Computed band gaps of crystals with the rock-salt structure

For 12 crystals with the rock-salt structure, the band gaps were computed at the HSEsol level with VASP 6.6.1. The values are given in the table. All calculations used structures previously relaxed with PBEsol. Unlike the other columns, the mean atomic mass was derived from the formula rather than calculated.

```
crystal  band gap (eV)  mean atomic mass (u)
SrTe             2.301                 107.6
SnSe             0.183                  98.8
CdS              1.116                  72.2
NaF              8.392                  21.0
NaBr             5.298                  51.4
FeS              0.000                  44.0
AlN              5.874                  20.5
RbI              4.817                 106.2
SrS              3.264                  59.8
CsCl             6.178                  84.2
BP               0.000                  20.9
NbN              0.000                  53.5
```

The band gap and the mean atomic mass did not follow each other in any evident way.